The density and mean nearest-neighbour distance of 17 crystals of four elements appear in the table that follows. They come from calculations with r2SCAN, carried out in VASP.

| crystal | density (g/cm³) | mean nearest-neighbour distance (Å) |
|---|---|---|
| Pb4Te2SeS (P3m1) | 6.3 | 2.9672 |
| TaNbW5Mo (R3m) | 16.4 | 2.7394 |
| HfTiTe2Se2 (P2/m) | 6.4 | 2.6728 |
| CsRbPt3S4 (Cmcm) | 6.5 | 2.6477 |
| TiNbAl3Co3 (R-3m) | 6.2 | 2.6332 |
| In4SbAsP2 (P-4m2) | 5.2 | 2.6211 |
| In4SbAsP2 (C2) | 5.2 | 2.6158 |
| CaZnBiF (P4/nmm) | 6.6 | 2.5983 |
| Al6NiPt3Ru2 (Cm) | 10.3 | 2.5680 |
| Cs2RbBiH6 (Fm-3m) | 3.9 | 2.4957 |
| Ga2In2SbP3 (Cmm2) | 4.9 | 2.4754 |
| ZrSnTeS3 (P2_1) | 3.6 | 2.4711 |
| NiPdSiGe (Pm) | 7.9 | 2.3645 |
| Ni3PdSiGe3 (Pm) | 8.0 | 2.3554 |
| ZrHfTi2N4 (I4/mmm) | 8.1 | 2.1952 |
| ScAlIn2N4 (P3m1) | 5.3 | 2.0393 |
| ZnIn2GeO6 (P4/mmm) | 7.1 | 2.0002 |

The density is highest for TaNbW5Mo (16.4 g/cm³) and lowest for ZrSnTeS3 (3.6 g/cm³). No clear tendency links the mean nearest-neighbour distances to the densities of these crystals.